# Calculated formation energy and Fermi velocity for crystals of space group P4mm

This table covers 8 crystals of space group P4mm. The columns give formation energy and Fermi velocity, calculated with LDA using VASP 6.6.1.

| crystal | formation energy (eV/atom) | mean Fermi velocity (×10⁵ m/s) |
|---|---|---|
| AlCuO2 | -1.610 | 1.770 |
| TaAlCoPt | -0.677 | 3.615 |
| NbAlPtRu | -0.645 | 4.063 |
| TiNbPtRu | -0.590 | 3.623 |
| CoNiSi2 | -0.575 | 3.443 |
| NbPtIrRu | -0.202 | 4.071 |
| SrMgScCd | -0.161 | 2.856 |
| TiFeCoRe | -0.087 | 1.778 |

TiFeCoRe has the highest formation energy in the table, at -0.087 eV/atom. AlCuO2 has the lowest, at -1.610 eV/atom. No clear pattern links the formation energy to the Fermi velocity in this set. Averaged over the 3 crystals that contain aluminium, the formation energy is -0.977 eV/atom. The remaining crystals give -0.323 eV/atom.